Calculated minimum direct gap, density and volume per atom of crystals that contain carbon

The values of minimum direct gap, density and volume per atom in this table are calculated, not measured. They come from WC runs in GPAW 26.7.0 for 15 crystals that contain carbon.

\begin{tabular}{lrrrr}
\hline
crystal & structure & minimum direct gap (eV) & density (g/cm³) & volume per atom (Å³) \\
\hline
SnC & wurtzite & 0.9 & 6.84 & 15.878 \\
SnC & zinc blende & 0.8 & 6.83 & 15.900 \\
InSiCN & P3m1 & 1.5 & 5.59 & 12.543 \\
HfSi3C4 & Amm2 & 1.6 & 5.50 & 11.739 \\
Si5PbC6 & P31m & 2.5 & 5.09 & 11.406 \\
Sc3C2Br & P-3m1 & 0.5 & 4.31 & 15.324 \\
ZrSi5C6 & P31m & 1.3 & 3.76 & 11.183 \\
TiSi3C4 & Amm2 & 1.6 & 3.39 & 11.020 \\
Si3C5 & P-43m & 1.3 & 3.27 & 9.147 \\
SiC & zinc blende & 4.5 & 3.20 & 10.400 \\
MgCO3 & R-3c & 5.7 & 3.01 & 9.317 \\
SiC & Imm2 & 1.5 & 2.95 & 11.300 \\
Ca2C & antifluorite & 0.2 & 2.55 & 20.042 \\
Be2C & antifluorite & 4.1 & 2.45 & 6.789 \\
CaC2 & I4/mmm & 2.2 & 2.31 & 15.376 \\
\hline
\end{tabular}

The volume per atom is largest for Ca2C, with 20.042 Å³. It is smallest for Be2C, with 6.789 Å³. Sorting by minimum direct gap roughly sorts by volume per atom in the opposite direction. The match is not exact. Compare Si5PbC6 with Si3C5. The minimum direct gap of Si5PbC6 is larger, at 2.5 eV versus 1.3 eV. Its volume per atom, at 11.406 Å³ versus 9.147 Å³, is larger all the same. Split the table into the 8 crystals that contain silicon and the rest. The mean volume per atom is 11.092 Å³ for the first group and 14.089 Å³ for the second.